**Crystals of space group Pm that contain germanium compared by mean nearest-neighbour distance, density and density of states near the Fermi level**

Using SIESTA and AM05, I worked out the mean nearest-neighbour distance, density and density of states near the Fermi level of 7 crystals of space group Pm that contain germanium. The results are gathered in the table. No calculation lies behind the mean atomic mass. The formula fixes it.

<table>
<tr><th>crystal</th><th>mean nearest-neighbour distance (Å)</th><th>density (g/cm³)</th><th>DOS within 0.2 eV of the Fermi level (states/eV per atom)</th><th>mean atomic mass (u)</th></tr>
<tr><td>Co2Ni2Si3Ge</td><td>2.27</td><td>6.8</td><td>0.4</td><td>49.02</td></tr>
<tr><td>CoNi3Si2Ge2</td><td>2.30</td><td>7.3</td><td>0.3</td><td>54.56</td></tr>
<tr><td>CoNi3SiGe3</td><td>2.31</td><td>7.9</td><td>0.3</td><td>60.12</td></tr>
<tr><td>Ni2Pd2Si3Ge</td><td>2.34</td><td>7.5</td><td>0.3</td><td>60.89</td></tr>
<tr><td>NiPd3Si2Ge2</td><td>2.41</td><td>8.2</td><td>0.3</td><td>72.42</td></tr>
<tr><td>Ni2Pt2Si3Ge</td><td>2.33</td><td>10.1</td><td>0.3</td><td>83.05</td></tr>
<tr><td>NiPd2PtGe4</td><td>2.45</td><td>10.2</td><td>0.3</td><td>94.64</td></tr>
</table>

The mean nearest-neighbour distance and the mean atomic mass largely move in step: the larger the one, the higher the other, as a rule. Ni2Pd2Si3Ge and Ni2Pt2Si3Ge break the pattern. With 2.34 Å, Ni2Pd2Si3Ge has the larger mean nearest-neighbour distance (against 2.33 Å for Ni2Pt2Si3Ge), while its mean atomic mass of 60.89 u is lower than the 83.05 u of Ni2Pt2Si3Ge.